Table of defect formation energy, maximum shift of a host atom and outward shift of the neighbours for point defects in crystals that contain carbon

Below are the defect formation energy, maximum shift of a host atom and outward shift of the neighbours of 10 point defects in crystals that contain carbon, all calculated with MACE-MPA-0 in MACE 0.3.16.

| crystal | crystal structure | defect | defect formation energy (eV) | max. shift of a host atom (Å) | mean outward shift of neighbours (Å) |
|---|---|---|---|---|---|
| ZrHf2C3 | P-3m1 | Zr-on-Hf antisite, cell of 24 atoms | 0.322 | 0.02 | 0.02 |
| Ti2TaNbC4 | R3m | Ta-on-Nb antisite, cell of 32 atoms | -0.271 | 0.02 | -0.02 |
| Ti8C5 | R-3m | C vacancy (site 2 of 3), cell of 25 atoms | -0.250 | 0.07 | 0.06 |
| ScTaInC | P-6m2 | Ta vacancy, cell of 31 atoms | 3.612 | 0.11 | 0.10 |
| Si3GeC4 | P3m1 | Ge vacancy, cell of 31 atoms | 4.880 | 0.12 | 0.08 |
| Zr4Hf4C3N5 | Cm | Zr vacancy (site 2 of 4), cell of 31 atoms | 4.315 | 0.13 | 0.10 |
| Nb2CO | Imm2 | Nb vacancy (next to 4 C and 2 O), cell of 35 atoms | 1.654 | 0.16 | 0.11 |
| Si2CSO | Cc | C vacancy, cell of 29 atoms | 0.798 | 0.41 | -0.20 |
| HfC | zinc blende | Hf vacancy, cell of 31 atoms | 6.577 | 0.47 | 0.47 |
| SiGe4C | P3m1 | C vacancy, cell of 23 atoms | -0.944 | 1.25 | -1.25 |

On the whole, the outward shift of the neighbours rises with the defect formation energy in this table. The Ge vacancy in Si3GeC4 doesn't follow this. Its defect formation energy is higher than that of the Nb vacancy in Nb2CO (4.880 eV against 1.654 eV), yet its outward shift of the neighbours, 0.08 Å, is smaller than the 0.11 Å of the Nb vacancy in Nb2CO. The defect energies are for neutral defects, with atoms exchanged with the pure elements.